Minimum direct gap, density and volume per atom for a set of crystals that contain silicon

The table below lists the minimum direct gap, density and volume per atom of 11 crystals that contain silicon. I calculated all values with optB88-vdW in CP2K.

| crystal | structure | minimum direct gap (eV) | density (g/cm³) | volume per atom (Å³) |
|---|---|---|---|---|
| SiC3 | R3m | 3.6 | 3.23 | 8.233 |
| ZrHfSi2O8 | I-4m2 | 5.0 | 5.75 | 10.929 |
| GeSiC2 | R3m | 2.9 | 4.55 | 11.383 |
| SiO2 | C222_1 | 5.5 | 2.33 | 14.254 |
| Si2GeO6 | C222 | 4.5 | 2.83 | 14.680 |
| Si2SnO6 | C222 | 3.3 | 3.09 | 16.184 |
| Si7Ge | P-43m | 0.6 | 2.69 | 20.788 |
| LiInSi | half-Heusler | 0.2 | 3.97 | 20.871 |
| Si3Ge2 | Imm2 | 0.9 | 3.50 | 21.774 |
| SiGe | Pmm2 | 0.9 | 3.79 | 22.090 |
| Zn2SiGeAs4 | I-4 | 0.2 | 4.74 | 23.244 |

The largest volume per atom in the table belongs to Zn2SiGeAs4 (23.244 Å³), the smallest to SiC3 (8.233 Å³). A larger minimum direct gap tends to come with a smaller volume per atom here, although the pattern is not strict. Among the exceptions I count SiO2 and SiC3. Here the crystal with the larger minimum direct gap, SiO2 (5.5 eV against 3.6 eV), has the larger volume per atom (14.254 Å³ against 8.233 Å³). A mean volume per atom of 18.993 Å³ holds for the 6 crystals that contain germanium, and one of 14.094 Å³ for all others.